Computed longitudinal speed of sound, formation energy and shear modulus of crystals that contain lanthanum

For 10 crystals that contain lanthanum, the table reports longitudinal speed of sound, formation energy and shear modulus. All entries come from MACE-MPA-0 calculations run in MACE. These calculations leave open whether each crystal can be made. Some are known only on paper.

| crystal | longitudinal speed of sound (km/s) | formation energy (eV/atom) | shear modulus (GPa) |
|---|---|---|---|
| NaLaTi2O6 (P4/mmm) | 8.03 | −3.1943 | 95.5 |
| LaLuSc2Al4O12 (C2/m) | 7.35 | −3.3559 | 82.0 |
| NaLaSn2O6 (P4/mmm) | 6.47 | −2.2345 | 75.1 |
| La2AlGaO6 (C2/m) | 6.22 | −3.1492 | 60.6 |
| Li2LaAl3 (P6/mmm) | 5.71 | −0.3058 | 40.6 |
| K2LaLuS4 (C2/m) | 4.26 | −1.8887 | 24.7 |
| LaSe (rock salt) | 4.16 | −2.0124 | 32.5 |
| La3InO (Pm-3m) | 4.11 | −1.4976 | 37.2 |
| LaYTe3 (P3m1) | 3.06 | −1.3880 | 10.2 |
| LaTlSe2 (R-3m) | 3.06 | −1.4724 | 18.4 |

In general, a higher longitudinal speed of sound goes with a higher shear modulus in this table. Consider K2LaLuS4 and La3InO. Although the longitudinal speed of sound of K2LaLuS4 is higher (4.26 km/s against 4.11 km/s), its shear modulus is lower: 24.7 GPa against 37.2 GPa. Of the entries, 5 contain oxygen. Their mean longitudinal speed of sound is 6.44 km/s, against 4.05 km/s for the remainder.